**Formation energy and mean nearest-neighbour distance for a set of crystals of space group P3m1**

Each of the 12 crystals of space group P3m1 below was calculated with PET-OMat-S in UPET, and the table gives the resulting formation energy and mean nearest-neighbour distance.

```
crystal,formation energy (eV/atom),mean nearest-neighbour distance (Å)
InBSb2,0.425,2.46
Si3SnC4,0.125,1.92
Ni2RhRu,0.101,2.53
NiIrRu2,0.028,2.59
Al3CuAg,-0.058,2.53
TaRuCN,-0.086,2.12
Al2GaSbAs2,-0.297,2.52
HfCrCN,-0.507,2.12
ZrPbSbN,-0.515,2.50
TaCrN2,-0.666,1.95
Mg2Pb2SeS3,-0.854,2.62
ZrNbCN,-1.053,2.26
```

Knowing the mean nearest-neighbour distance of a crystal in this set says little about its formation energy.